Surface energy and mean nearest-neighbour distance of films that contain gold

The surface energy and mean nearest-neighbour distance shown below for 9 films that contain gold were calculated with PET-OMAD-S, with every run done in UPET 0.3.1.

\begin{tabular}{lrrrr}
\hline
crystal & crystal structure & film & surface energy (J/m²) & mean nearest-neighbour distance (Å) \\
\hline
InAuSe2(11-20) & R3m & 8.6 Å & 0.12 & 2.51 \\
LiAuF6(10-10) & R-3 & 5.8 Å & 0.53 & 1.83 \\
LiAuSn2(10-10) & P-3m1 & 11.2 Å & 0.66 & 2.69 \\
LaAu2(10-11) & P6/mmm & 10.8 Å & 0.72 & 2.89 \\
CuAgAuSn(11-20) & P3m1 & 6.3 Å & 0.84 & 2.57 \\
GaAu(001) & Pnma & 9.5 Å & 0.95 & 2.58 \\
AlAu(010) & P2\_1/m & 7.0 Å & 1.23 & 2.51 \\
CuAu(110) & P4/mmm & 8.1 Å & 1.42 & 2.64 \\
V8Au(110) & I4/mmm & 12.5 Å & 2.93 & 2.52 \\
\hline
\end{tabular}

V8Au(110) has the highest surface energy in the set, at 2.93 J/m², while the lowest surface energy belongs to InAuSe2(11-20), at 0.12 J/m². We see no consistent pattern linking mean nearest-neighbour distance to surface energy among these crystals. With almost equal mean nearest-neighbour distance, 2.51 Å for InAuSe2(11-20) and 2.52 Å for V8Au(110), the two crystals still differ clearly in surface energy: 0.12 J/m² and 2.93 J/m².